This memo covers 17 crystals that contain bismuth. For each, formation energy and band gap were calculated with rev-vdW-DF2, using VASP 6.6.1.

| crystal | structure | formation energy (eV/atom) | band gap (eV) |
|---|---|---|---|
| CaZnGeBi2 | P-6m2 | -0.13 | 0.000 |
| Bi4Te5Se | Cm | -0.19 | 0.000 |
| ZnPbBiCl | P-6m2 | -0.36 | 0.000 |
| MnBiO3 | P4mm | -1.53 | 0.000 |
| K4BiAsO5 | Amm2 | -1.49 | 0.000 |
| FeBi | Cmcm | 0.39 | 0.000 |
| K4BiSbO5 | Amm2 | -1.47 | 0.000 |
| GeSnBi2Sb2Te8 | C2/m | -0.18 | 0.206 |
| GeBi2Sb2I2 | R-3m | -0.23 | 0.303 |
| SnBi4Te7 | P-3m1 | -0.24 | 0.306 |
| Bi2Sb2Te3SeS2 | Cm | -0.24 | 0.511 |
| Bi2TeS2 | I4_1md | -0.15 | 0.857 |
| Bi6Te3SeS5 | Cm | -0.33 | 0.935 |
| BiS2 | C2/m | -0.42 | 0.967 |
| AgBiSeCl2 | Cmcm | -0.68 | 1.093 |
| BiSeCl | Pnma | -0.73 | 1.577 |
| BiClO | P4/nmm | -1.46 | 2.602 |

- The formation energy ranges from -1.53 eV/atom for MnBiO3 to 0.39 eV/atom for FeBi.
- The formation energy does not follow the band gap in any clear way in this set.
- The 4 crystals that contain oxygen have a mean formation energy of -1.49 eV/atom. The others average -0.27 eV/atom.

The calculations say nothing about whether all these crystals can be made. Some exist only on paper.